Below are calculated values of the gap between filled and empty levels and defect formation energy for 9 point defects in crystals that contain selenium, obtained with PBEsol in SIESTA.

| crystal | crystal structure | defect | gap between filled and empty levels (eV) | defect formation energy (eV) |
|---|---|---|---|---|
| MgCd3Te2Se2 | Pm | Te interstitial, cell of 33 atoms | 0.65 | 1.4 |
| SrSe | I4/mmm | Se vacancy, +3% biaxial strain in the (001) plane, cell of 31 atoms | 0.35 | 0.8 |
| FeSbSe3 | R3 | Sb interstitial, cell of 31 atoms | 0.00 | 1.6 |
| ScCu3Se3 | R-3 | Sc vacancy, cell of 27 atoms | 0.00 | 4.4 |
| Bi3SbTe3Se3 | – | Te vacancy (next to 4 Bi and 2 Sb), sheet, cell of 19 atoms | 0.00 | 2.0 |
| Mn2SeS | R-3m | Se-on-S antisite, cell of 28 atoms | 0.48 | 0.8 |
| Zn3HgSeS3 | P3m1 | S-on-Se antisite, cell of 32 atoms | 0.96 | −0.5 |
| Al2CuAgSe4 | I-4 | Al vacancy (site 1 of 2), cell of 31 atoms | 0.00 | 3.4 |
| Ga4TeSeS2 | – | Ga vacancy (next to 1 Ga, 2 S and 1 Te), sheet, cell of 31 atoms | 0.00 | 2.0 |

On the whole, crystals with a higher defect formation energy tend to have a smaller gap between filled and empty levels, although the trend is not without exceptions. The Te interstitial in MgCd3Te2Se2 and the Se vacancy in SrSe run against this tendency. Although the defect formation energy of the Te interstitial in MgCd3Te2Se2 is higher, 1.4 eV as against 0.8 eV, its gap between filled and empty levels (0.65 eV) is larger than that of the Se vacancy in SrSe (0.35 eV). Of all the crystals listed, the Sc vacancy in ScCu3Se3 has the highest defect formation energy (4.4 eV) and the S-on-Se antisite in Zn3HgSeS3 the lowest (−0.5 eV). Taken as a group, the 3 crystals that contain sulfur average 0.8 eV in defect formation energy, against 2.3 eV for all other entries. The defects are neutral, and their energies are for atoms exchanged with the pure elements.